This table contains 10 niobium-doped crystals that contain sulfur together with their substitution energy and change in volume per atom. None of the values were taken from elsewhere, since I calculated all of them with PET-OMat-S+D3(BJ) in UPET.

| crystal | crystal structure | defect | substitution energy (eV) | change in volume (%) |
|---|---|---|---|---|
| W3MoS8 | Pmm2 | Nb-doped, cell of 24 atoms | −0.786 | 0.685 |
| ZrSnSe3S | Cm | Nb-doped, cell of 36 atoms | 1.828 | −1.202 |
| WSeS | P-6m2 | Nb-doped, cell of 24 atoms | −1.051 | 0.133 |
| Mo4Te3SeS4 | Cm | Nb-doped, cell of 24 atoms | −0.881 | 0.256 |
| WMoSe3S | P3m1 | Nb-doped, cell of 24 atoms | −0.649 | 0.476 |
| Cu2ZnSnS4 | I-4 | Nb-doped, cell of 32 atoms | −0.492 | −0.814 |
| WMoTe2S2 | P-6m2 | Nb-doped, cell of 24 atoms | −1.151 | 0.164 |
| Hf3TiSe3S5 | P3m1 | Nb-doped, cell of 48 atoms | 1.021 | −0.011 |
| SiS2 | CdI2 type | Nb-doped, cell of 27 atoms | 0.152 | 1.819 |
| PtSnSe2S2 | P3m1 | Nb-doped, cell of 24 atoms | −0.930 | −0.208 |

I could not find any clear relation between the substitution energy and the change in volume per atom in this table. At the top of the range for substitution energy is Nb-doped ZrSnSe3S with 1.828 eV, and at the bottom is Nb-doped WMoTe2S2 with −1.151 eV. If I only take the 4 crystals that contain tungsten, the mean substitution energy is −0.909 eV. The other crystals give a mean of 0.116 eV.

Here the defects carry no charge, and their energies assume that atoms are exchanged with the pure elements.